**Computed minimum optical phonon frequency and maximum zone-centre phonon frequency without LO shift of crystals of space group P6_3/mmc that contain silicon**

Calculations with SevenNet-l3i5 in SevenNet gave minimum optical phonon frequency and maximum zone-centre phonon frequency without LO shift for 10 crystals of space group P6_3/mmc that contain silicon. The table collects the results. The mean atomic mass is not a calculated result. It follows from the formula.

\begin{tabular}{lrrr}
\hline
crystal & min. optical phonon at Γ (cm⁻¹) & mean atomic mass (u) & max. phonon at Γ, no LO shift (cm⁻¹) \\
\hline
Pd2Si & -123.2 & 80.3 & 329.81 \\
CoPdSi & 69.6 & 64.5 & 358.31 \\
NiSiGe & -150.9 & 53.1 & 274.13 \\
CdNi2Si & 82.9 & 64.5 & 365.06 \\
SiGe3C2 & -154.0 & 45.0 & 306.60 \\
PdPtSi & -151.7 & 109.9 & 348.90 \\
MgNi2Si & 97.5 & 42.4 & 380.53 \\
LiNi2Si & 89.3 & 38.1 & 439.07 \\
Si & 124.5 & 28.1 & 417.09 \\
CoPtSi & -122.8 & 94.0 & 369.36 \\
\hline
\end{tabular}

Of the crystals in the table, Si has the highest minimum optical phonon frequency, at 124.5 cm⁻¹. The lowest minimum optical phonon frequency belongs to SiGe3C2, at −154.0 cm⁻¹. The table shows a tendency. As the maximum zone-centre phonon frequency without LO shift grows, the minimum optical phonon frequency mostly grows as well. One exception is SiGe3C2. Its maximum zone-centre phonon frequency without LO shift of 306.60 cm⁻¹ exceeds the 274.13 cm⁻¹ of NiSiGe. Its minimum optical phonon frequency, −154.0 cm⁻¹, is nevertheless lower than the −150.9 cm⁻¹ of NiSiGe. The crystals CdNi2Si and CoPtSi have nearly the same maximum zone-centre phonon frequency without LO shift, 365.06 cm⁻¹ and 369.36 cm⁻¹. Their minimum optical phonon frequency differs clearly, with 82.9 cm⁻¹ for CdNi2Si and −122.8 cm⁻¹ for CoPtSi. In this table, a phonon frequency below zero is an imaginary frequency. The structure in this form is then not stable.